# Table of defect formation energy and maximum shift of a host atom for aluminium interstitials

Listed here are the defect formation energy and maximum shift of a host atom of 9 aluminium interstitials. All values were obtained from SevenNet-0 calculations run in SevenNet.

| crystal | crystal structure | defect | defect formation energy (eV) | max. shift of a host atom (Å) |
|---|---|---|---|---|
| Sc2AlGaO6 | R3 | Al interstitial, cell of 41 atoms | 2.9 | 0.7 |
| AlGaInSb3 | Imm2 | Al interstitial, +2% biaxial strain in the (100) plane, cell of 31 atoms | 1.4 | 2.6 |
| ScAl2InO6 | P-3m1 | Al interstitial, cell of 31 atoms | 4.6 | 0.4 |
| GaAl3N4 | P3m1 | Al interstitial, cell of 33 atoms | 5.5 | 1.1 |
| AlIn2Sb3 | P3m1 | Al interstitial, cell of 37 atoms | 1.1 | 2.7 |
| Al3Ga2Sb4As | R3m | Al interstitial, cell of 31 atoms | 1.2 | 2.7 |
| Al4Ni | R-3m | Al interstitial, cell of 36 atoms | 1.4 | 2.7 |
| AlGaIn2N4 | P2_1 | Al interstitial, cell of 33 atoms | 3.1 | 1.3 |
| AlIn4Sb3As2 | R3m | Al interstitial, cell of 31 atoms | 1.4 | 1.2 |

A larger maximum shift of a host atom mostly goes together with a lower defect formation energy in this table. Exceptions exist, such as the Al interstitial in GaAl3N4 compared with the Al interstitial in Sc2AlGaO6. The maximum shift of a host atom of the Al interstitial in GaAl3N4 (1.1 Å) is larger than that of the Al interstitial in Sc2AlGaO6 (0.7 Å), but its defect formation energy (5.5 eV) is higher than 2.9 eV. When only the 4 crystals that contain antimony are considered, the mean maximum shift of a host atom is 2.3 Å. The rest average 1.2 Å. The defects are neutral, and their energies refer to atoms exchanged with the pure elements.